# A computational survey of surface energy, mean nearest-neighbour distance and density of states near the Fermi level in films with (010) faces

The surface energy, mean nearest-neighbour distance and density of states near the Fermi level of 9 films with (010) faces were determined by PBEsol calculations in Quantum ESPRESSO and are presented below.

```
crystal         crystal structure    film  surface energy (J/m²)  mean nearest-neighbour distance (Å)  DOS within 0.2 eV of the Fermi level (states/eV per atom)
CrB4(010)                    Pnnm  10.9 Å                    4.5                                1.765                                                       0.30
Ti3CN2(010)                  Immm   6.3 Å                    1.6                                2.058                                                       0.30
AgAu2(010)                   Immm   4.1 Å                    1.2                                2.816                                                       0.33
HfTa2V2C5(010)               Immm   6.6 Å                    1.6                                2.097                                                       0.33
SrFeCuO3(010)                Amm2   7.9 Å                    0.7                                1.961                                                       0.38
TiIrSi2(010)               P2_1/m   8.0 Å                    1.6                                2.407                                                       0.62
TaNb2N3(010)                 Amm2   4.4 Å                    3.3                                2.100                                                       0.93
NiCu2Pt(010)                 C2/m   6.6 Å                    2.3                                2.462                                                       1.03
BaSr(010)                    Cmmm  13.4 Å                    0.4                                4.080                                                       1.19
```

Among the crystals considered, BaSr(010) has the largest mean nearest-neighbour distance (4.080 Å), while CrB4(010) has the smallest (1.765 Å). With some exceptions, the crystals with a higher density of states near the Fermi level also show a larger mean nearest-neighbour distance. A counterexample is given by TaNb2N3(010) and AgAu2(010). With a density of states near the Fermi level of 0.93 states/eV per atom, TaNb2N3(010) exceeds AgAu2(010) (0.33 states/eV per atom) in this respect, but its mean nearest-neighbour distance, 2.100 Å, is smaller than the 2.816 Å found for AgAu2(010).